# Calculated density, minimum direct gap and mean nearest-neighbour distance of crystals that contain yttrium

Calculated density, minimum direct gap and mean nearest-neighbour distance for 10 crystals that contain yttrium. Method: r2SCAN+rVV10. Code: unnamed code.

```
crystal             density (g/cm³)  minimum direct gap (eV)  mean nearest-neighbour distance (Å)
Lu3YNi4Sb4 (P-43m)            9.190                      0.3                                2.688
YAlInN3 (P3m1)                6.415                      2.4                                2.236
YSc2In2N5 (Imm2)              6.369                      1.4                                2.282
Y2GeI2 (R-3m)                 5.159                      0.8                                2.992
YPbAsI2 (P-6m2)               4.609                      1.1                                3.056
Y2ZrSiO7 (Cm)                 4.273                      5.2                                1.853
Y2Cl3F3 (P-6m2)               4.196                      4.7                                2.544
Y2Si2O7 (P2_1/m)              4.106                      6.0                                1.723
Y2Si2O7 (C2/m)                4.037                      5.4                                1.738
YP5 (P2_1/m)                  3.338                      0.9                                2.294
```

The mean nearest-neighbour distance of YPbAsI2 is the largest here, 3.056 Å. That of Y2Si2O7 (P2_1/m) is the smallest, 1.723 Å. Crystals with a larger mean nearest-neighbour distance mostly have a smaller minimum direct gap. Not without exceptions. One case that does not fit: YPbAsI2 against Lu3YNi4Sb4. The mean nearest-neighbour distance of YPbAsI2 is larger (3.056 Å against 2.688 Å). Its minimum direct gap is larger (1.1 eV against 0.3 eV).